Computed ionisation energy and mean nearest-neighbour distance across films that contain oxygen

Using CP2K with PBE, we obtained the ionisation energy and mean nearest-neighbour distance of 12 films that contain oxygen, listed below.

```
crystal      crystal structure    film  ionisation energy (eV)  mean nearest-neighbour distance (Å)
SrO(001)             rock salt  13.0 Å                    3.55                               2.5535
HfO2(010)               P2_1/c  10.4 Å                    3.69                               2.0180
Ag4WO4(001)             I4/mmm   9.7 Å                    5.30                               2.1190
ZrSiO4(100)              I-4m2   7.4 Å                    5.88                               1.8115
ZnSnO3(100)               C2/m  12.6 Å                    6.22                               1.9893
NbNO(100)               I4_1md   3.9 Å                    6.92                               1.9376
SiO2(100)               Pna2_1  10.3 Å                    7.10                               1.5853
TaAlO4(110)               C2/m   7.2 Å                    7.22                               1.7951
ZrHfO4(010)               Cmmm  13.8 Å                    7.46                               2.0218
HfTiO4(100)                 C2   4.9 Å                    8.06                               1.8592
GeO2(0001)              P3_221   7.6 Å                    8.26                               1.7746
SiGeO4(110)             I4_1md   8.6 Å                    8.56                               1.7813
```

SiGeO4(110) shows the highest ionisation energy in the table, at 8.56 eV, while SrO(001) shows the lowest, at 3.55 eV. The mean nearest-neighbour distance and the ionisation energy broadly move in opposite directions: where the mean nearest-neighbour distance is larger, the ionisation energy is mostly lower. ZrHfO4(010) and ZrSiO4(100) go against this trend: ZrHfO4(010) has the larger mean nearest-neighbour distance of the two (2.0218 Å against 1.8115 Å), yet its ionisation energy is higher (7.46 eV against 5.88 eV). A similar mean nearest-neighbour distance does not mean a similar ionisation energy: HfO2(010) and ZnSnO3(100) have 2.0180 Å and 1.9893 Å, but 3.69 eV and 6.22 eV.